**Elastic constant C44 and shear modulus of crystals of three elements**

The elastic constant C44 and shear modulus in the following table were computed in GPAW 26.7.0 with LDA, for 9 crystals of three elements.

| crystal | structure | C44 (GPa) | shear modulus (GPa) |
|---|---|---|---|
| Al2NiCu | P4/mmm | 122.7 | 73 |
| Al2PN | P3m1 | 50.5 | 58 |
| InBP2 | P-4m2 | 72.7 | 58 |
| ScPdSb | half-Heusler | 63.6 | 54 |
| LiAlSn | half-Heusler | 42.6 | 35 |
| Y4As2S3 | P-6m2 | 31.3 | 34 |
| HfAg3C | Pm-3m | 28.9 | 26 |
| Cd2TeSe | P3m1 | 12.8 | 15 |
| ScHg3C | Pm-3m | 12.0 | 13 |

There is a general tendency for the elastic constant C44 and the shear modulus to rise together, though not in every case. This does not hold for ScPdSb and Al2PN. Although ScPdSb has a higher elastic constant C44, 63.6 GPa against 50.5 GPa, its shear modulus of 54 GPa is lower than the 58 GPa of Al2PN. If you separate the 3 crystals that contain aluminium from the others, the mean elastic constant C44 comes to 71.9 GPa for them and 36.9 GPa for the rest. The lowest elastic constant C44 belongs to ScHg3C, at 12.0 GPa. The highest belongs to Al2NiCu, at 122.7 GPa.